## Elastic constant C13 and elastic constant C12 for a set of crystals of two elements

The table covers 10 crystals of two elements. Their elastic constant C13 and elastic constant C12 were not measured but calculated, using MEAM as implemented in LAMMPS. No calculation was needed for the mean atomic mass, which followed from the formula.

| crystal | C13 (GPa) | C12 (GPa) | mean atomic mass (u) |
|---|---|---|---|
| ZrAg (P4/nmm) | 87.7 | 103 | 100 |
| NiPd5 (P-3m1) | 139.9 | 159 | 98 |
| Co5Pd (P4/mmm) | 160.4 | 133 | 67 |
| Co2Cu (I4/mcm) | 125.6 | 198 | 60 |
| CoNi4 (I4/m) | 155.0 | 132 | 59 |
| Fe5Ni (R-3m) | 119.1 | 118 | 56 |
| Al4Co (R-3m) | 76.5 | 93 | 33 |
| MgAl7 (R-3m) | 53.3 | 51 | 27 |
| SiC (wurtzite) | 2.0 | 220 | 20 |
| LiMg2 (P-3m1) | 12.6 | 24 | 19 |

The highest elastic constant C13 in the table belonged to Co5Pd (160.4 GPa), the lowest to SiC (2.0 GPa). A higher elastic constant C13 tended to go with a higher mean atomic mass in this table. An example that did not follow was CoNi4 against ZrAg. The elastic constant C13 was 155.0 GPa for CoNi4 and 87.7 GPa for ZrAg, yet the mean atomic mass of CoNi4 (59 u) was lower than that of ZrAg (100 u).